Results for crystals of space group C2: band gaps

The table lists the band gaps of 10 crystals of space group C2, calculated with LAK in VASP 6.6.1. The crystal structures were relaxed beforehand with a different method, PBEsol. The mean atomic mass is given for reference. It comes from the formula, not from the calculations.

```
crystal,band gap (eV),mean atomic mass (u)
ZrSi3O8,5.39,25.3
Si4GeSnO12,4.58,27.5
Si3SnO8,4.24,27.6
V2ZnO6,2.96,29.3
YSc2AlN4,0.94,32.7
In3Cu5O4,0.00,60.5
K2Hg3Ge2S8,2.00,72.1
TiWSi2Ge2,0.00,72.2
Sn2Se3S,1.95,84.4
W3Si5Ge,0.19,85.0
```

The band gap and the mean atomic mass tend to move in opposite directions. Where the band gap is larger, the mean atomic mass is mostly lower. Sn2Se3S departs from the tendency relative to In3Cu5O4: a larger band gap (1.95 eV against 0.00 eV) with a higher mean atomic mass (84.4 u against 60.5 u). Likewise, K2Hg3Ge2S8 and YSc2AlN4 do not follow the tendency: although the band gap of K2Hg3Ge2S8 (2.00 eV) is larger than that of YSc2AlN4 (0.94 eV), the mean atomic mass of K2Hg3Ge2S8 (72.1 u) is higher than that of YSc2AlN4 (32.7 u). Mean band gap: 3.43 eV for the 5 crystals that contain oxygen, 1.02 eV for the rest.